Listed below are 6 films with (001) faces together with their band gap and electron affinity, as obtained from calculations with PBEsol in CP2K. Structural relaxation had been performed separately, with r2SCAN, before the values reported here were computed.

| crystal | crystal structure | film | band gap (eV) | electron affinity (eV) |
|---|---|---|---|---|
| BiPO4(001) | Cmcm | 14.4 Å | 3.86 | 3.286 |
| BaO2(001) | I4/mmm | 6.8 Å | 2.32 | 2.073 |
| Si3Ge2(001) | C2/m | 5.4 Å, H-capped | 2.17 | 3.115 |
| LuAgSe2(001) | P2_12_12_1 | 20.1 Å | 1.21 | 4.524 |
| RuS2(001) | Pa-3 | 11.2 Å | 0.87 | 4.273 |
| OsS2(001) | Pa-3 | 11.2 Å | 0.46 | 4.297 |

The electron affinity and the band gap show a broad tendency to run in opposite directions. Crystals with a larger electron affinity mostly have a smaller band gap. The trend does not hold for all pairs. The electron affinity of BiPO4(001) is larger than that of BaO2(001) (3.286 eV against 2.073 eV), but its band gap is larger (3.86 eV against 2.32 eV). The crystals LuAgSe2(001) and BaO2(001) mark the two ends of the range in electron affinity, with 4.524 eV and 2.073 eV, respectively.